The values in the table are not measured but calculated: distance to the site's neighbours and maximum gap near the Fermi level for 19 nitrogen-doped crystals, obtained with PBEsol in VASP.

```
crystal   crystal structure                                                                defect  mean distance to neighbours (Å)  max. gap near the Fermi level (eV)
In2CdO4              spinel                                             N-doped, cell of 28 atoms                            2.187                                 0.3
SnC                  P6_3mc                                             N-doped, cell of 32 atoms                            2.198                                 0.3
Be2C           antifluorite                                             N-doped, cell of 24 atoms                            1.913                                 0.3
PtS                P4_2/mmc    N-doped, +1.5% biaxial strain in the (001) plane, cell of 32 atoms                            2.123                                 0.5
Ag2S                   Cmcm    N-doped, −2.4% biaxial strain in the (001) plane, cell of 24 atoms                            2.130                                 0.6
GeSn3O8                Immm                                             N-doped, cell of 24 atoms                            2.062                                 0.6
Al4As3P                Amm2                                             N-doped, cell of 32 atoms                            2.011                                 0.8
SnO2               P4_2/mnm                                             N-doped, cell of 24 atoms                            2.108                                 0.8
ZrSiC2                  R3m                                             N-doped, cell of 28 atoms                            1.970                                 1.2
Cs3TaO8               I-42m                                             N-doped, cell of 24 atoms                            1.372                                 1.2
KTaO3      cubic perovskite                                             N-doped, cell of 40 atoms                            2.015                                 1.4
YNbSi2O8                I-4                                             N-doped, cell of 24 atoms                            1.745                                 1.4
LaTa3O9                C2/m                                             N-doped, cell of 26 atoms                            1.963                                 1.7
SiC                wurtzite  N-doped, −0.75% biaxial strain in the (0001) plane, cell of 36 atoms                            1.902                                 2.1
NaLuS2                 R-3m                                             N-doped, cell of 28 atoms                            2.651                                 2.2
HfTi3O8                  Pm                                             N-doped, cell of 24 atoms                            2.045                                 2.2
La2O3                  C2/m    N-doped, −1% biaxial strain in the (11-20) plane, cell of 30 atoms                            2.719                                 2.5
Zr3HfO8                Pmm2                                             N-doped, cell of 24 atoms                            2.080                                 2.7
Si3GeO8                Cmmm                                             N-doped, cell of 24 atoms                            1.841                                 3.1
```

If we sort the crystals by distance to the site's neighbours, the maximum gap near the Fermi level goes up and down without a clear pattern.